I calculated the density, Fermi velocity and volume per atom of 6 crystals that contain selenium with LAK in VASP 6.6.1, and the table below lists the results.

| crystal | density (g/cm³) | mean Fermi velocity (×10⁵ m/s) | volume per atom (Å³) |
|---|---|---|---|
| VSe (WC type) | 6.8 | 3.0 | 15.859 |
| TiSe (WC type) | 6.0 | 2.3 | 17.638 |
| Sc2AsSe (R-3m) | 4.8 | 5.4 | 21.220 |
| YSe (rock salt) | 5.6 | 8.5 | 24.770 |
| SbSe (rock salt) | 5.9 | 11.0 | 28.317 |
| BiSe (rock salt) | 7.8 | 9.3 | 30.844 |

In this set the Fermi velocity is lowest for TiSe (2.3 ×10⁵ m/s) and highest for SbSe (11.0 ×10⁵ m/s). Crystals with a higher Fermi velocity mostly have a larger volume per atom as well, though not without exceptions. An exception I find is VSe, whose Fermi velocity (3.0 ×10⁵ m/s) is higher than that of TiSe (2.3 ×10⁵ m/s) while its volume per atom (15.859 Å³) is smaller than that of TiSe (17.638 Å³).